## A comparison of formation energy and density of states near the Fermi level among crystals that contain tungsten

Here we give the formation energy and density of states near the Fermi level for 17 crystals that contain tungsten. These are calculated values, obtained with MS2 in VASP.

| crystal | formation energy (eV/atom) | DOS within 0.2 eV of the Fermi level (states/eV per atom) |
|---|---|---|
| WSi (CsCl type) | 0.25 | 1.082 |
| WAs2 (I4/mmm) | 0.18 | 0.681 |
| AlW2C (P6_3/mmc) | 0.07 | 0.676 |
| NbW (Cmmm) | -0.02 | 0.618 |
| Ta2W2Si3Ge (Pmm2) | -0.03 | 0.522 |
| WGe2 (I4/mmm) | -0.04 | 0.258 |
| TaNbW2 (P4/mmm) | -0.05 | 0.649 |
| TaW2Mo (P4/mmm) | -0.07 | 0.365 |
| Ta3W5 (Pmmm) | -0.07 | 0.487 |
| Nb2W2Si3Ge (Pmm2) | -0.09 | 0.531 |
| Pt3Ru3W2 (P-6m2) | -0.20 | 0.637 |
| TiRu2W (P4/mmm) | -0.29 | 0.665 |
| Al3WN4 (P-6m2) | -0.80 | 0.160 |
| NbWO4 (I-4m2) | -2.15 | 0.237 |
| VWO4 (I-4m2) | -2.16 | 0.339 |
| TaWO4 (I-4m2) | -2.25 | 0.223 |
| BaWO3 (cubic perovskite) | -2.49 | 0.336 |

The highest density of states near the Fermi level in the table, 1.082 states/eV per atom, is found for WSi. At the other end, Al3WN4 has the lowest density of states near the Fermi level, 0.160 states/eV per atom. In this set, a higher formation energy generally comes with a higher density of states near the Fermi level, although the relation is not strict. Compare WGe2 and TiRu2W. The formation energy of WGe2 (-0.04 eV/atom) is higher than that of TiRu2W (-0.29 eV/atom), but the density of states near the Fermi level of WGe2 (0.258 states/eV per atom) is lower than that of TiRu2W (0.665 states/eV per atom).